Computed effective hole mass, effective electron mass and minimum direct gap for crystals of four elements

The table lists effective hole mass, effective electron mass and minimum direct gap for 11 crystals of four elements. We compute all values with PBEsol in VASP 6.6.1.

\begin{tabular}{lrrrr}
\hline
crystal & structure & hole mass (mₑ) & electron mass (mₑ) & minimum direct gap (eV) \\
\hline
La2BeAs2Te & P-6m2 & 0.446 & 0.66 & 1.4 \\
MgGePN & P3m1 & 0.324 & 0.32 & 1.8 \\
Al2B2PN3 & P3m1 & 0.380 & 0.56 & 1.2 \\
CaHfMoO6 & P312 & 4.365 & 1.66 & 2.8 \\
Cs2Ge2Br3Cl3 & P-4m2 & 0.045 & 0.10 & 0.4 \\
ScAlCd4O7 & P6\_3/mmc & 4.178 & 0.18 & 0.5 \\
Cd3SnTeSe3 & P3m1 & 0.419 & 0.11 & 0.6 \\
Al3B3P2N4 & Cm & 0.968 & 0.73 & 1.6 \\
NaNb2HO6 & R3 & 2.509 & 1.08 & 2.9 \\
TiCdSb2S6 & R3 & 0.585 & 0.56 & 0.9 \\
ScGe3H3O6 & R3m & 3.561 & 0.80 & 2.2 \\
\hline
\end{tabular}

- Among these crystals, CaHfMoO6 shows the largest effective electron mass (1.66 mₑ), while Cs2Ge2Br3Cl3 shows the smallest (0.10 mₑ).
- The effective electron mass and the minimum direct gap tend to rise together here: a larger effective electron mass usually comes with a larger minimum direct gap.
- Compare La2BeAs2Te with MgGePN: the effective electron mass of La2BeAs2Te is larger (0.66 mₑ against 0.32 mₑ), and still its minimum direct gap is smaller, at 1.4 eV against 1.8 eV.
- For the 4 entries that contain oxygen, the mean effective electron mass comes to 0.93 mₑ. The other entries give 0.43 mₑ.